The table lists outward shift of the neighbours, maximum shift of a host atom and maximum gap near the Fermi level for 6 point defects in crystals that contain antimony. All values were calculated with PBE in GPAW.

```
crystal	crystal structure	defect	mean outward shift of neighbours (Å)	max. shift of a host atom (Å)	max. gap near the Fermi level (eV)
Sb4Te5Se	–	Se-on-Te antisite (site 2 of 3), sheet, cell of 20 atoms	-0.025	0.1	0.524
SnBiSbTe4	–	Bi-on-Sb antisite, sheet, cell of 28 atoms	0.056	0.1	0.742
GeSb2Te2Se2	–	Se vacancy (6-fold site), sheet, cell of 27 atoms	-0.014	0.2	0.256
Al2SbP	R3m	Sb-on-Al antisite (next to 3 P and 1 Sb), cell of 28 atoms	0.253	0.3	0.583
AlGa2SbAs2	Cm	Ga vacancy (site 3 of 4), cell of 23 atoms	-0.219	0.6	0.220
BiSbTe3	–	Bi vacancy, sheet, cell of 19 atoms	0.055	1.7	0.774
```

The maximum gap near the Fermi level follows the outward shift of the neighbours in most cases. A larger outward shift of the neighbours tends to mean a larger maximum gap near the Fermi level. Compare the Sb-on-Al antisite in Al2SbP with the Bi vacancy in BiSbTe3. The Sb-on-Al antisite in Al2SbP has the larger outward shift of the neighbours (0.253 Å against 0.055 Å), but its maximum gap near the Fermi level is smaller (0.583 eV against 0.774 eV). The maximum gap near the Fermi level of the Bi vacancy in BiSbTe3 is 0.774 eV, the largest here. The maximum gap near the Fermi level of the Ga vacancy in AlGa2SbAs2 is 0.220 eV, the smallest here.